Point defects in crystals that contain cadmium and their calculated outward shift of the neighbours, maximum shift of a host atom and defect formation energy

We list 8 point defects in crystals that contain cadmium in the table below. Each row shows the outward shift of the neighbours, maximum shift of a host atom and defect formation energy of one crystal. These values were computed with PET-OMat-S+D3(BJ) in UPET 0.3.1.

| crystal | crystal structure | defect | mean outward shift of neighbours (Å) | max. shift of a host atom (Å) | defect formation energy (eV) |
|---|---|---|---|---|---|
| Ga2CdO4 | spinel | Cd vacancy, cell of 27 atoms | 0.03 | 0.1 | 5.48 |
| Cd5Se2S3 | R3m | Cd-on-Se antisite (site 1 of 2), cell of 30 atoms | 0.17 | 0.4 | 3.46 |
| ZnCdTeSe | R3m | Cd-on-Te antisite, cell of 28 atoms | 0.08 | 0.1 | 3.24 |
| ZnCd3Se2S2 | P3m1 | S vacancy (next to 1 Cd and 3 Zn), cell of 31 atoms | -0.04 | 1.0 | 3.01 |
| Cd6TeSe2S3 | Cm | Cd vacancy (site 5 of 6), cell of 35 atoms | -0.13 | 0.3 | 2.96 |
| MnCdS2 | R3m | Cd vacancy, cell of 27 atoms | -0.18 | 0.3 | 2.27 |
| ZrCdSb2 | P3m1 | Zr vacancy, cell of 35 atoms | -0.09 | 0.2 | 1.70 |
| CdGeAs2 | I-42d | Ge-on-As antisite, cell of 32 atoms | -0.04 | 0.1 | 0.62 |

- No crystal in the table has an outward shift of the neighbours above that of the Cd-on-Se antisite in Cd5Se2S3, which is 0.17 Å. None has an outward shift of the neighbours below that of the Cd vacancy in MnCdS2, which is -0.18 Å.
- The table shows a tendency. The defect formation energy mostly grows with the outward shift of the neighbours.
- The Ge-on-As antisite in CdGeAs2 and the Cd vacancy in Cd6TeSe2S3 form an exception. The Ge-on-As antisite in CdGeAs2 has the larger outward shift of the neighbours of the two, with -0.04 Å against -0.13 Å. Its defect formation energy, however, is lower, with 0.62 eV against 2.96 eV.